For 12 crystals of space group R-3, the following table gives the effective electron mass, mean nearest-neighbour distance and band gap as calculated with PBE in GPAW.

```
crystal    electron mass (mₑ)  mean nearest-neighbour distance (Å)  band gap (eV)
CaMgC2O6                1.993                                1.489           5.07
SiPbB2O6                1.454                                1.549           4.41
MgTiSe3                 1.039                                2.586           0.34
CaZnC2O6                0.998                                1.490           3.97
WSO6                    0.994                                1.691           1.91
Ba2LaTaO6               0.829                                2.203           3.66
ZrCdB2O6                0.659                                1.556           3.84
MgSiO3                  0.383                                1.836           5.85
LiBiO3                  0.372                                2.116           1.26
MgSnO3                  0.288                                2.059           2.66
ZnIn2GeO6               0.171                                1.991           1.21
AlGaS3                  0.130                                2.405           1.34
```

No crystal here goes above the mean nearest-neighbour distance of MgTiSe3, which is 2.586 Å, or below that of CaMgC2O6, which is 1.489 Å. A larger band gap mostly goes with a smaller mean nearest-neighbour distance in this table, although the trend is not strict. Not all crystals follow this pattern. The band gap is larger for Ba2LaTaO6 (3.66 eV) than for ZnIn2GeO6 (1.21 eV), whereas the mean nearest-neighbour distance of Ba2LaTaO6 (2.203 Å) is larger than that of ZnIn2GeO6 (1.991 Å).